## Minimum direct gaps of crystals that contain tungsten

Calculations with PBEsol in SIESTA provide the minimum direct gaps of 11 crystals that contain tungsten, which are given in the table below. The geometries entering these calculations come from an earlier relaxation with PBE+D3(BJ). Of the quantities listed, only the mean atomic mass is obtained from the formula rather than from the calculations.

```
crystal            minimum direct gap (eV)  mean atomic mass (u)
WMoTe2Se2 (P-6m2)                    0.483                   115
W2Se3S (P3m1)                        1.377                   106
WMoSe4 (C2/m)                        1.285                    99
WSeS (P6_3mc)                        1.754                    98
WSeS (R3m)                           1.829                    98
W2SeS3 (Cm)                          1.566                    90
WMoSe2S2 (Pm)                        1.192                    84
WMoSe2S2 (P3m1)                      1.475                    84
WMoSeS3 (P3m1)                       1.187                    76
WMoS4 (P-6m2)                        1.554                    68
WMo2S6 (Cm)                          0.910                    63
```

Knowing the mean atomic mass of a crystal in this table does not allow a reliable estimate of its minimum direct gap. Separating the 7 crystals that contain molybdenum from the others gives mean minimum direct gaps of 1.155 eV and 1.631 eV, respectively.